# Results for crystals that contain hafnium: formation energy and density

For 10 crystals that contain hafnium, the formation energy and density were calculated with PBE in VASP 6.6.1. The results follow. The mean atomic mass is not a computed result. It follows from the chemical formula.

```
crystal         structure  mean atomic mass (u)  formation energy (eV/atom)  density (g/cm³)
HfTi2TaO8            Pmmm                  48.6                       -3.04              6.9
HfTiSi2            Pmc2_1                  70.6                       -0.77              7.3
HfMo2SnS8            C2/m                  62.1                       -0.71              4.7
MgHf2ZnO6          Pmc2_1                  54.3                       -2.88              7.9
SrHfTiPbO6           Pmmm                  61.7                       -2.84              7.7
Hf2CoPd3Si4          C222                  84.8                       -0.69              9.2
Zr3HfAl4N8          P-3m1                  42.0                       -1.15              6.6
Zr3Hf          Cu3Au type                 113.0                        0.04              8.2
Sr4Hf4Pb4BiAs          P1                 155.5                       -0.32              8.7
ZrHf2TiO8            P2/m                  52.0                       -3.36              7.0
```

No crystal in the table exceeds the density of Hf2CoPd3Si4, which is 9.2 g/cm³. None falls below that of HfMo2SnS8, which is 4.7 g/cm³. A higher mean atomic mass generally goes with a higher density. Compare HfMo2SnS8 and ZrHf2TiO8. The mean atomic mass is higher for HfMo2SnS8 (62.1 u) than for ZrHf2TiO8 (52.0 u), while the density is lower for HfMo2SnS8 (4.7 g/cm³) than for ZrHf2TiO8 (7.0 g/cm³). The volume per atom of HfMo2SnS8 is 21.836 Å³, that of ZrHf2TiO8 is 12.279 Å³. Since density is mean atomic mass over volume per atom, the larger volume makes HfMo2SnS8 less dense than ZrHf2TiO8, despite its heavier atoms. Likewise, the mean atomic mass of HfTiSi2 is higher than that of MgHf2ZnO6 (70.6 u against 54.3 u), but its density, at 7.3 g/cm³, is lower than that of MgHf2ZnO6 (7.9 g/cm³). HfTiSi2 is less dense than MgHf2ZnO6 even though its atoms are heavier. The reason is the volume per atom: 16.134 Å³ for HfTiSi2 against 11.456 Å³ for MgHf2ZnO6. Density equals the mean atomic mass divided by this volume. HfMo2SnS8 and SrHfTiPbO6 have nearly the same mean atomic mass, 62.1 u and 61.7 u, but clearly different densities, 4.7 g/cm³ and 7.7 g/cm³. It should be kept in mind that such calculations do not establish whether these crystals can all be made. Some exist only on paper.